### Calculated Debye temperature, elastic constant C12 and Poisson's ratio of crystals of space group R3

This table covers 13 crystals of space group R3. For each, it gives the Debye temperature, elastic constant C12 and Poisson's ratio, calculated with MACE-MPA-0+D3(BJ) in MACE. The results do not establish that all these crystals can be prepared. A number of them are known only in theory.

```
crystal         elastic Debye temperature (K)  C12 (GPa)  Poisson's ratio
MgZnSi2O6                                 753        151           0.2839
LaGaIn2O6                                 399        133           0.3242
ZrCdAu6S6                                 149         26           0.3172
ScGa5N6                                   566        121           0.2779
ScAl3O6                                   854        166           0.2675
ScAl2Ga2In3O12                            567        155           0.2873
Li2SnTeO6                                 587         67           0.2420
NaLiTa2O6                                 489         57           0.2377
LuScAl2O6                                 610        167           0.2453
ScGaIn2O6                                 492        142           0.3170
MgZnGe2O6                                 586        141           0.3003
MgZnSn2O6                                 478        134           0.3226
ScAl2GaO6                                 743        167           0.2889
```

A trend links the two properties. When the elastic constant C12 is higher, the Debye temperature is usually higher as well. ScGaIn2O6 and Li2SnTeO6 go against this trend. The elastic constant C12 of ScGaIn2O6 is higher (142 GPa against 67 GPa). Yet its Debye temperature is lower: 492 K against 587 K. Along MgZnSi2O6 151 GPa, MgZnGe2O6 141 GPa, MgZnSn2O6 134 GPa, the elastic constant C12 goes down at each step. The series differs in one element, which moves down its group. For the 4 crystals that contain aluminium, the elastic constant C12 averages 164 GPa. The remaining crystals average 108 GPa.